## The volume per atom, formation energy and effective electron mass of crystals of space group C2/m

In the table that follows, 9 crystals of space group C2/m are listed together with their volume per atom, formation energy and effective electron mass, as calculated with PBE in GPAW.

| crystal | volume per atom (Å³) | formation energy (eV/atom) | electron mass (mₑ) |
|---|---|---|---|
| Sr2ZrHfO6 | 14.084 | -3.3127 | 0.625 |
| ZnSiO3 | 9.868 | -1.9996 | 0.315 |
| ZrSi3O8 | 9.238 | -2.6183 | 0.992 |
| AgPS3 | 25.334 | -0.1683 | 1.417 |
| SiGe2SnO8 | 9.958 | -1.7616 | 0.229 |
| In2Ge2O7 | 13.515 | -1.5858 | 0.226 |
| InCu7O4 | 14.856 | -0.3889 | 0.223 |
| NaLi2Bi3S6 | 22.672 | -0.7474 | 0.261 |
| Sr2SnPbO6 | 14.511 | -1.9495 | 0.423 |

The volume per atom tends to be larger where the formation energy is higher. The tendency does not hold for ZnSiO3 and Sr2ZrHfO6. Here ZnSiO3 has the higher formation energy (-1.9996 eV/atom, against -3.3127 eV/atom for Sr2ZrHfO6), but its volume per atom, 9.868 Å³, is smaller than the 14.084 Å³ found for Sr2ZrHfO6. The mean volume per atom is 9.688 Å³ among the 3 crystals that contain silicon and 17.495 Å³ among the remaining ones.